This table summarizes calculated values of formation energy, minimum direct gap, density and mean nearest-neighbour distance for 6 crystals of space group P4/mmm. Each value comes from revPBE, as implemented in SIESTA 5.4.2.

```
crystal     formation energy (eV/atom)  minimum direct gap (eV)  density (g/cm³)  mean nearest-neighbour distance (Å)
Ba2TiSnO6                      −2.6393                      2.2            6.294                                 2.21
Zr2SnPbO6                      −2.3879                      2.1            6.777                                 2.27
Ti2SnPbO6                      −2.2539                      1.3            6.834                                 2.15
ZrTiPb2O6                      −2.3648                      1.7            7.793                                 2.17
Ti2SnPb3O9                     −1.9338                      1.8            8.134                                 2.16
Hf2SnPbO6                      −2.4550                      2.1            8.902                                 2.26
```

The minimum direct gap ranges from 1.3 eV for Ti2SnPbO6 to 2.2 eV for Ba2TiSnO6. In most cases, a crystal with a higher formation energy than another has a smaller minimum direct gap. Among the departures from this tendency is Ti2SnPb3O9. Its formation energy of −1.9338 eV/atom exceeds the −2.2539 eV/atom of Ti2SnPbO6, whereas its minimum direct gap (1.8 eV) is larger than the 1.3 eV found for Ti2SnPbO6.